Table of bulk modulus and Young's modulus: crystals that contain phosphorus

Values: bulk modulus and Young's modulus of 13 crystals that contain phosphorus, obtained from PET-MAD-S 1.6 calculations run in UPET.

<table>
<tr><th>crystal</th><th>structure</th><th>bulk modulus (GPa)</th><th>Young's modulus (GPa)</th></tr>
<tr><td>Al4P3N</td><td>R3m</td><td>97</td><td>131</td></tr>
<tr><td>GaIn5Sb3As2P</td><td>Pm</td><td>51</td><td>63</td></tr>
<tr><td>Au4PbP10</td><td>R3m</td><td>78</td><td>100</td></tr>
<tr><td>Ga2BP3</td><td>Cmc2_1</td><td>101</td><td>176</td></tr>
<tr><td>GaIn2P3</td><td>Imm2</td><td>69</td><td>93</td></tr>
<tr><td>TaVP2</td><td>Pmm2</td><td>173</td><td>287</td></tr>
<tr><td>Ta4Nb4As3P5</td><td>Pm</td><td>167</td><td>248</td></tr>
<tr><td>MoP</td><td>I4_1md</td><td>193</td><td>279</td></tr>
<tr><td>La2Be3As2P2</td><td>Amm2</td><td>69</td><td>73</td></tr>
<tr><td>AlIn2As2P</td><td>Pm</td><td>63</td><td>80</td></tr>
<tr><td>InBAsP</td><td>Pmm2</td><td>90</td><td>116</td></tr>
<tr><td>Ge3Sn3P2N6</td><td>P-6</td><td>89</td><td>106</td></tr>
<tr><td>WP</td><td>wurtzite</td><td>122</td><td>46</td></tr>
</table>

In most pairs of crystals, the one with the higher bulk modulus also has the higher Young's modulus. Compare WP and Au4PbP10: the bulk modulus is 122 GPa against 78 GPa, so higher for WP, but the Young's modulus of WP, 46 GPa, is lower than the 100 GPa of Au4PbP10.